### Crystals of space group P-4m2 that contain nitrogen, band gap and minimum optical phonon frequency

Data: band gap and minimum optical phonon frequency of 16 crystals of space group P-4m2 that contain nitrogen, each value calculated in VASP with PBE.

```
crystal     band gap (eV)  min. optical phonon at Γ (cm⁻¹)
In2SbN              0.000                             56.4
B2AsN               0.000                            310.3
TiAlN2              0.000                            250.6
Sb2AsN              0.000                           -100.5
In4SbP2N            0.000                             37.2
Cu2NF               0.000                             43.6
In2PN               0.000                             85.0
YGaN2               0.390                            159.7
Ga4P3N              0.507                             85.2
RbScZnN2            0.768                             51.0
RbCaScN2            1.115                            -39.6
TaInN2F2            1.280                            -57.3
Al2Ga3InN6          1.373                             91.7
Al2GaInN4           1.622                            116.5
YTaN2F2             1.962                             45.0
ScAlN2              2.156                            269.9
```

Mean band gap: 0.000 eV for the 3 crystals that contain antimony, 0.859 eV for the rest. Between the minimum optical phonon frequency and the band gap there is no clear relation in this data. Imaginary phonon frequencies are listed in the table as negative numbers. Where one occurs, the structure is unstable in the given form. These results do not establish that each crystal can be made. Some of the structures exist only on paper.